Listed here are 9 films that contain oxygen with their electron affinity, minimum direct gap and ionisation energy. I obtained every value from HSE06@PBE calculations run in GPAW. The crystal structures were relaxed beforehand with PBEsol.

| crystal | crystal structure | film | electron affinity (eV) | minimum direct gap (eV) | ionisation energy (eV) |
|---|---|---|---|---|---|
| TaNO(010) | P2_1/c | 5.0 Å | 2.30 | 1.728 | 4.0 |
| Mg4ZnO5(100) | – | 13 Å, Mg at the surface | 3.88 | 1.776 | 5.7 |
| GeSnO4(001) | P2_1/c | 5.1 Å | 6.17 | 2.572 | 8.7 |
| SiGeO4(010) | Pc | 15.3 Å | 4.57 | 3.446 | 8.0 |
| Ba2ZrO4(001) | I4/mmm | 13.4 Å | 0.83 | 4.344 | 5.0 |
| SnSiO4(100) | I-4 | 5.3 Å | 4.77 | 4.403 | 9.1 |
| Ta2O5(100) | Pmmn | 3.8 Å | 3.11 | 4.913 | 7.9 |
| HfO2(001) | rutile | 11.2 Å | 1.61 | 5.140 | 6.7 |
| ZrHfO4(001) | P2/c | 5.3 Å | 1.58 | 5.532 | 7.1 |

- As a rule, a larger electron affinity goes with a higher ionisation energy in this table, with some exceptions.
- The tendency does not hold for TaNO(010) and ZrHfO4(001). Although TaNO(010) has the larger electron affinity, 2.30 eV compared with 1.58 eV, its ionisation energy of 4.0 eV is lower than the 7.1 eV of ZrHfO4(001).
- At the top end of electron affinity is GeSnO4(001) with 6.17 eV. At the bottom end is Ba2ZrO4(001) with 0.83 eV.